Results for crystals that contain platinum: net spin moments per atom

Below, the net spin moments per atom are listed for 9 crystals that contain platinum. These values were obtained from calculations with PW91 in GPAW. Structural relaxation had been carried out beforehand with PBE. Unlike the other columns, the mean atomic mass follows from the formula and not from the calculations.

```
crystal              net moment per atom (μB)  mean atomic mass (u)
Fe9PdPt2 (P4/mmm)                       2.101                    83
FeCo3Ni3Pt (P4mm)                       1.273                    75
MnFeNi2PdPt3 (Amm2)                     1.194                   115
MnCoNi3Pt3 (P-4m2)                      1.090                   109
CoPdPt (P3m1)                           0.870                   120
Ni9PdPt2 (P4/mmm)                       0.598                    85
VPtSi (P-62m)                           0.380                    91
NiAuPdPt (Cm)                           0.282                   139
VPt3 (I4/mmm)                           0.167                   159
```

A tendency can be seen for the mean atomic mass to be lower where the net spin moment per atom is larger. This does not hold for MnFeNi2PdPt3 and Ni9PdPt2. The net spin moment per atom of MnFeNi2PdPt3 is larger (1.194 μB against 0.598 μB), but its mean atomic mass is higher, at 115 u against 85 u. A further exception is found for CoPdPt and VPtSi: CoPdPt has the larger net spin moment per atom (0.870 μB against 0.380 μB), yet its mean atomic mass is higher than that of VPtSi (120 u against 91 u).